Calculated band gap, mean nearest-neighbour distance, effective hole mass and in-plane Young's modulus for single layers

What follows is a table of 9 single layers. The band gap, mean nearest-neighbour distance, effective hole mass and in-plane Young's modulus in it were calculated at the PBEsol level with the unnamed plane-wave code.

```
crystal      band gap (eV)  mean nearest-neighbour distance (Å)  hole mass (mₑ)  in-plane Young's modulus (N/m)
Zr4BrN4Cl3            1.78                                 2.30           0.434                          137.09
CrClO                 0.64                                 2.08           0.594                          133.36
CrBrO                 0.48                                 2.13           0.564                          129.73
TiGeO3                1.78                                 1.92           1.179                          116.36
MgTiO3                3.54                                 1.90           1.953                          102.86
ZrS3                  1.00                                 2.34           0.459                           88.31
ZrTiS6                0.54                                 2.29           0.425                           87.96
HfTiS4                0.31                                 2.44           0.174                           80.41
In2Bi2Te5Se           0.55                                 2.92           0.239                           48.98
```

If you sort by effective hole mass, MgTiO3 comes out on top with 1.953 mₑ and HfTiS4 at the bottom with 0.174 mₑ. On the whole, mean nearest-neighbour distance and effective hole mass move in opposite directions here. Where the mean nearest-neighbour distance is larger, the effective hole mass is usually smaller. Compare ZrS3 with ZrTiS6. Although ZrS3 has the larger mean nearest-neighbour distance, 2.34 Å against 2.29 Å, its effective hole mass of 0.459 mₑ is larger than that of ZrTiS6, 0.425 mₑ. Although TiGeO3 and MgTiO3 nearly match in mean nearest-neighbour distance (1.92 Å, 1.90 Å), their effective hole mass values of 1.179 mₑ and 1.953 mₑ are clearly apart. Averaged over the 4 crystals that contain oxygen, the effective hole mass comes to 1.073 mₑ, compared with 0.346 mₑ for the remaining ones.